The following table holds results for 9 crystals of space group Pmm2, namely their band gaps. These were computed with vdW-DF-C09 in SIESTA. The calculations start from structures that were relaxed earlier with rev-vdW-DF2. The mean atomic mass is taken from the formula of each crystal and does not come from the calculations.

| crystal | band gap (eV) | mean atomic mass (u) |
|---|---|---|
| AlFeAs2O6 | 0.000 | 32.9 |
| NbWMo2S8 | 0.000 | 60.4 |
| Ti2AlFeO6 | 0.000 | 27.5 |
| AlFeBi2O6 | 0.581 | 59.7 |
| TaSn2BiO6 | 1.520 | 72.3 |
| Ca2TaBiO6 | 1.536 | 56.6 |
| HfMnBr2O2 | 1.677 | 70.9 |
| Sr2TaBiO6 | 1.740 | 66.1 |
| Ba2TaBiO6 | 1.838 | 76.1 |

A steady rise in the band gap is seen in the series Ca2TaBiO6 1.536 eV, Sr2TaBiO6 1.740 eV, Ba2TaBiO6 1.838 eV, where one element is replaced by the next one down its group. In this table, a larger band gap mostly goes along with a higher mean atomic mass. NbWMo2S8 and Ca2TaBiO6 are one counterexample. The band gap of Ca2TaBiO6 (1.536 eV) is larger than that of NbWMo2S8 (0.000 eV), but the mean atomic mass of Ca2TaBiO6 (56.6 u) is lower than that of NbWMo2S8 (60.4 u). Another case that does not follow the tendency is Sr2TaBiO6 compared with TaSn2BiO6. With 1.740 eV, Sr2TaBiO6 has the larger band gap of the two, against 1.520 eV for TaSn2BiO6, but its mean atomic mass of 66.1 u is lower than the 72.3 u found for TaSn2BiO6. Taken together, the 4 crystals in the table that contain tantalum have a mean band gap of 1.659 eV. For the other crystals, the mean is 0.452 eV.